# The change in volume per atom, substitution energy and distance to the site's neighbours of point defects in crystals that contain barium

Calculations with r2SCAN in VASP provide the change in volume per atom, substitution energy and distance to the site's neighbours of the 8 point defects in crystals that contain barium gathered in the table below.

| crystal | crystal structure | defect | change in volume (%) | substitution energy (eV) | mean distance to neighbours (Å) |
|---|---|---|---|---|---|
| Ba2ZrSnO6 | P4/mmm | Nb-doped, cell of 40 atoms | 0.284 | 2.854 | 2.013 |
| BaPd2 | cubic Laves | Li-doped, cell of 24 atoms | 0.404 | 0.960 | 2.792 |
| Ba3SnO | Pm-3m | Ge-doped, cell of 35 atoms | -0.730 | 0.747 | 3.824 |
| BaBr2 | Pnma | I-doped, cell of 24 atoms | 1.309 | 0.590 | 3.558 |
| BaB6 | Pm-3m | Sr-doped, cell of 28 atoms | -1.279 | -0.088 | 3.127 |
| BaPtSi3 | I4mm | Sr-doped, cell of 25 atoms | -1.215 | -0.190 | 3.341 |
| BaMg2Bi2 | P-3m1 | As-doped, cell of 30 atoms | -1.835 | -0.685 | 2.757 |
| Ba2TiSnO6 | Fm-3m | Ta-doped, cell of 40 atoms | -0.061 | -3.667 | 2.017 |

Of the crystals listed, Ge-doped Ba3SnO has the largest distance to the site's neighbours, 3.824 Å, and Nb-doped Ba2ZrSnO6 the smallest, at 2.013 Å. The substitution energy and the distance to the site's neighbours of these crystals do not appear to be related in any clear way. The defect energies assume neutral defects and atoms exchanged with the pure elements.